### Selected films with (100) faces: calculated electron affinity, ionisation energy and minimum direct gap

Listed below are 11 films with (100) faces with their electron affinity, ionisation energy and minimum direct gap. All values were computed with HSE06@PBE using GPAW. The atomic positions and cell shapes come from an earlier relaxation with PBEsol.

| crystal | crystal structure | film | electron affinity (eV) | ionisation energy (eV) | minimum direct gap (eV) |
|---|---|---|---|---|---|
| MgF2(100) | rutile | 4.6 Å | 2.6 | 11.263 | 8.763 |
| HfGeO4(100) | Cmmm | 9.8 Å | 6.5 | 8.960 | 2.421 |
| Li2SnO3(100) | Cmc2_1 | 15.1 Å | 3.6 | 7.483 | 3.846 |
| Na5Br2Cl3(100) | C2/m | 9.1 Å | 1.7 | 7.302 | 5.568 |
| LiZnPS4(100) | I-4 | 8.6 Å | 3.2 | 7.006 | 3.954 |
| HfSnS4(100) | P2_1 | 18.6 Å | 5.6 | 6.997 | 1.386 |
| Ga2InN3(100) | Cmc2_1 | 9.9 Å | 4.5 | 6.849 | 2.347 |
| SrBrF(100) | P4/nmm | 10.5 Å | 1.3 | 6.644 | 5.334 |
| NaN3(100) | C2/m | 11.8 Å | 0.9 | 6.303 | 5.480 |
| ZnTl2GeSe4(100) | I-42m | 7.9 Å | 4.8 | 6.162 | 1.464 |
| AlIn2P3(100) | I-4m2 | 8.1 Å | 3.8 | 5.763 | 2.313 |

HfGeO4(100) has the largest electron affinity in the table, 6.5 eV. The smallest is that of NaN3(100), 0.9 eV. A larger minimum direct gap mostly goes with a smaller electron affinity in these crystals. The trend does not hold for MgF2(100) relative to SrBrF(100): minimum direct gap 8.763 eV against 5.334 eV, electron affinity 2.6 eV against 1.3 eV. The crystal with the larger minimum direct gap thus has the larger electron affinity.